## Calculated lattice parameter c, mean nearest-neighbour distance and effective hole mass of crystals of space group Immm

For 8 crystals of space group Immm, the table gives lattice parameter c, mean nearest-neighbour distance and effective hole mass. The values come from r2SCAN+rVV10 calculations that I run in the unnamed code. The column with the mean atomic mass needs no calculation beyond the formula.

```
crystal,c (Å),mean atomic mass (u),mean nearest-neighbour distance (Å),hole mass (mₑ)
SiGe3Sn4O16,12.0623,40.7,1.885,1.369
Sc4GaN5,15.5992,32.0,2.199,0.424
Sc4InN5,15.9539,36.5,2.232,0.487
SiGeSn2O8,11.9613,38.8,1.872,1.472
SnSiO4,11.7346,35.1,1.834,1.456
Si3GeSn4O16,11.8645,37.0,1.842,1.358
YSc4N5,16.1828,33.9,2.245,0.358
Sc4AlN5,15.5418,27.7,2.172,0.382
```

As a rule, though not a strict one, a crystal with a larger mean nearest-neighbour distance has a smaller effective hole mass. Sc4InN5 and Sc4AlN5 go against this: Sc4InN5 has the larger mean nearest-neighbour distance (2.232 Å against 2.172 Å), yet its effective hole mass is larger, 0.487 mₑ against 0.382 mₑ. Averaged over the crystals that contain oxygen, 4 in all, the effective hole mass is 1.414 mₑ. For the rest it is 0.413 mₑ. With one element going down a group (Sc4AlN5 0.382 mₑ, Sc4GaN5 0.424 mₑ, Sc4InN5 0.487 mₑ), the effective hole mass rises step by step. The effective hole mass is largest for SiGeSn2O8, at 1.472 mₑ, and smallest for YSc4N5, at 0.358 mₑ.